The table holds calculated elastic constant C11, elastic constant C44, shear modulus and mean nearest-neighbour distance. It covers 10 crystals of space group Fm-3m that contain hydrogen. The calculations used MACE-MPA-0 in MACE 0.3.16.

```
crystal	C11 (GPa)	C44 (GPa)	shear modulus (GPa)	mean nearest-neighbour distance (Å)
Cs2ScInH6	60	16.19	19.34	2.331
FePb2H6	86	2.17	6.41	1.834
Na2PtH6	56	21.56	19.40	1.863
Cs2PtH6	29	7.62	7.94	2.007
Ca2OsH6	118	40.01	41.15	1.916
Ca2RuH6	111	38.09	39.88	1.905
Cs2KScH6	37	12.48	13.54	2.343
K2PtH6	37	8.42	9.28	1.931
Rb2PtH6	32	8.14	7.27	1.963
Ca2FeH6	155	41.02	49.01	1.791
```

The mean nearest-neighbour distance and the elastic constant C11 tend to move in opposite directions. A larger mean nearest-neighbour distance usually comes with a lower elastic constant C11. Compare Cs2ScInH6 and K2PtH6. The mean nearest-neighbour distance of Cs2ScInH6 is larger: 2.331 Å against 1.931 Å. But its elastic constant C11 is higher: 60 GPa against 37 GPa. Ca2OsH6 is also an exception. Its mean nearest-neighbour distance is larger than that of FePb2H6, 1.916 Å against 1.834 Å. Yet its elastic constant C11 is higher: 118 GPa against 86 GPa. A close mean nearest-neighbour distance does not imply a close elastic constant C11. For Ca2OsH6 the values are 1.916 Å and 118 GPa. For K2PtH6 they are 1.931 Å and 37 GPa.